# Point defects in crystals that contain tantalum: calculated density of states near the Fermi level and defect formation energy

The table lists the density of states near the Fermi level and defect formation energy of 12 point defects in crystals that contain tantalum, as calculated with PBEsol in the unnamed code.

```
crystal      crystal structure                                                      defect  DOS within 0.4 eV of the Fermi level (states/eV per atom)  defect formation energy (eV)
Ta5NbC3                     Cm  Nb-on-C antisite (next to 1 Nb and 5 Ta), cell of 36 atoms                                                      0.438                           9.0
TaW2Mo2C5                 P3m1                   W vacancy (site 1 of 2), cell of 39 atoms                                                      0.312                           6.4
Ta2NbN3                     P3                  Nb vacancy (3-fold site), cell of 35 atoms                                                      0.212                           4.8
Zr2TaCo2Si3             Cmc2_1                  Si vacancy (site 3 of 3), cell of 47 atoms                                                      0.703                           4.4
Ta2WMoP4                  Amm2                  Ta vacancy (site 1 of 2), cell of 23 atoms                                                      0.355                           3.5
Ta3Nb                    Fm-3m                 Ta vacancy (next to 8 Ta), cell of 31 atoms                                                      1.222                           3.1
Ta3B4                     Immm                   B vacancy (9-fold site), cell of 34 atoms                                                      0.247                           1.7
TiTaSi4                   Amm2                            H interstitial, cell of 31 atoms                                                      0.425                           1.3
TiTa2Nb2N5              I4/mmm   N vacancy (next to 1 Nb, 4 Ta and 1 Ti), cell of 49 atoms                                                      0.401                           1.1
TaNb4Mo5                P4/mmm                         Nb-on-Ta antisite, cell of 40 atoms                                                      0.700                           0.1
TaNbC2                    R-3m                         Ta-on-Nb antisite, cell of 28 atoms                                                      0.329                          -0.1
TaNbAl6                   Cmmm                         Nb-on-Ta antisite, cell of 32 atoms                                                      0.163                          -0.4
```

Of all crystals listed, the Ta vacancy in Ta3Nb has the highest density of states near the Fermi level (1.222 states/eV per atom), while the Nb-on-Ta antisite in TaNbAl6 has the lowest (0.163 states/eV per atom). The defect formation energy and the density of states near the Fermi level show no clear relation in this table.

All defects considered are neutral. Their energies are given for atoms exchanged with the pure elements.